**Crystals of four elements, with transverse speed of sound and bulk modulus**

Calculated transverse speed of sound and bulk modulus are tabulated for 8 crystals of four elements. Calculations were done with SevenNet-0 in SevenNet 0.13.0.

| crystal | structure | transverse speed of sound (km/s) | bulk modulus (GPa) |
|---|---|---|---|
| Mg2ZnCd3S6 | P2/m | 2.261 | 44.07 |
| Al3InSbAs3 | Ima2 | 2.319 | 54.92 |
| La2AlRuO6 | R-3 | 2.434 | 174.44 |
| GaIn2BiO6 | R3 | 2.525 | 129.49 |
| Si3Ge2SnC2 | Pm | 2.817 | 97.21 |
| HfTaRu2O8 | C2/m | 2.850 | 224.43 |
| Ba2NbInO6 | Amm2 | 2.869 | 100.41 |
| NbW2CN2 | Cm | 3.036 | 330.93 |

Of all entries, NbW2CN2 has the highest transverse speed of sound (3.036 km/s) and Mg2ZnCd3S6 the lowest (2.261 km/s). A tendency is seen: as the bulk modulus rises, the transverse speed of sound mostly rises with it. Against this trend, the transverse speed of sound of La2AlRuO6 (2.434 km/s) is lower than that of Si3Ge2SnC2 (2.817 km/s), even though the bulk modulus of La2AlRuO6 (174.44 GPa) is higher than that of Si3Ge2SnC2 (97.21 GPa).